The table lists linear thermal expansion coefficient at 300 K and elastic constant C11 for 11 crystals that contain arsenic. All values were calculated at the PET-OMAD-S level with UPET 0.3.1.

| crystal | structure | linear thermal expansion at 300 K (×10⁻⁶/K) | C11 (GPa) |
|---|---|---|---|
| TaAs | I4_1md | 7 | 286.4 |
| TaAs2 | I4/mmm | 12 | 236.2 |
| B2SbAs | R3m | 4 | 228.9 |
| YAs | rock salt | 9 | 196.9 |
| CaBe2As2 | P-3m1 | 12 | 152.7 |
| LiZnAs | half-Heusler | 17 | 103.3 |
| LiMgAs | half-Heusler | 15 | 93.9 |
| Al4SbAs3 | P-43m | 3 | 92.7 |
| In4AsP3 | I-42m | 4 | 87.5 |
| CdAs2 | I4_122 | 7 | 46.8 |
| K4CdAs2 | R-3m | 32 | 26.1 |

The largest linear thermal expansion coefficient at 300 K in the table belongs to K4CdAs2, at 32 ×10⁻⁶/K. The smallest belongs to Al4SbAs3, at 3 ×10⁻⁶/K. Sorting by linear thermal expansion coefficient at 300 K does not bring any clear order into the elastic constant C11.